Below are maximum zone-centre phonon frequency without LO shift and minimum direct gap of 8 crystals that contain thallium. The values come from LDA calculations run in GPAW 26.7.0. Unlike the other columns, the mean atomic mass needs no calculation. The formula gives it.

| crystal | structure | max. phonon at Γ, no LO shift (cm⁻¹) | mean atomic mass (u) | minimum direct gap (eV) |
|---|---|---|---|---|
| TlBiTeSe | R3m | 126.2 | 154.98 | 0.2 |
| ScTlO2 | R-3m | 521.3 | 70.33 | 1.0 |
| TlBr | CsCl type | 46.8 | 142.14 | 1.3 |
| Tl2ICl | R-3m | 118.9 | 142.78 | 1.5 |
| TlI | CsCl type | 37.1 | 165.64 | 1.5 |
| Cs2TlBiF6 | Fm-3m | 470.1 | 79.32 | 2.3 |
| NaTlF4 | R-3m | 452.7 | 50.56 | 3.2 |
| CaTlCl3 | cubic perovskite | 334.7 | 70.16 | 4.0 |

Start with the extremes. ScTlO2 has the highest maximum zone-centre phonon frequency without LO shift in the table, at 521.3 cm⁻¹. TlI has the lowest, at 37.1 cm⁻¹. Now compare mean atomic mass and maximum zone-centre phonon frequency without LO shift. Crystals with a higher mean atomic mass mostly have a lower maximum zone-centre phonon frequency without LO shift. This is a tendency, not a strict rule. The trend does not hold for every pair. Compare TlBiTeSe with TlBr. The mean atomic mass of TlBiTeSe is 154.98 u, that of TlBr is 142.14 u. But the maximum zone-centre phonon frequency without LO shift of TlBiTeSe is higher, at 126.2 cm⁻¹ against 46.8 cm⁻¹. Another exception is ScTlO2 compared with NaTlF4. The mean atomic mass of ScTlO2 is higher (70.33 u vs. 50.56 u). Its maximum zone-centre phonon frequency without LO shift, however, is higher (521.3 cm⁻¹ vs. 452.7 cm⁻¹).